Computed lattice parameter a, band gap and density for a set of crystals of space group R-3c

The lattice parameter a, band gap and density in this table belong to 11 crystals of space group R-3c and result from calculations with WC in SIESTA 5.4.2.

| crystal | a (Å) | band gap (eV) | density (g/cm³) |
|---|---|---|---|
| Li2Cl3 | 6.4903 | 0.00 | 2.115 |
| Li2Br3 | 6.8762 | 0.00 | 3.696 |
| Li2I3 | 7.3654 | 0.00 | 4.492 |
| Ti2O3 | 5.0555 | 0.00 | 4.666 |
| SrTiO3 | 5.5183 | 1.92 | 5.141 |
| Cu2F3 | 5.3185 | 0.00 | 5.273 |
| LuBSe3 | 6.4201 | 1.59 | 5.914 |
| Ga2O3 | 5.0432 | 2.41 | 6.298 |
| LuBO3 | 4.9110 | 5.02 | 6.932 |
| LiTaO3 | 5.2113 | 3.15 | 7.359 |
| Rh2O3 | 5.1374 | 0.59 | 8.002 |

The mean band gap is 2.18 eV for the 6 crystals that contain oxygen and 0.32 eV for the rest. Sort the table by density, and the band gap mostly increases along with it. The tendency breaks for Rh2O3 and Ga2O3. With 8.002 g/cm³ against 6.298 g/cm³, the density of Rh2O3 is higher, yet its band gap (0.59 eV) is smaller than that of Ga2O3 (2.41 eV).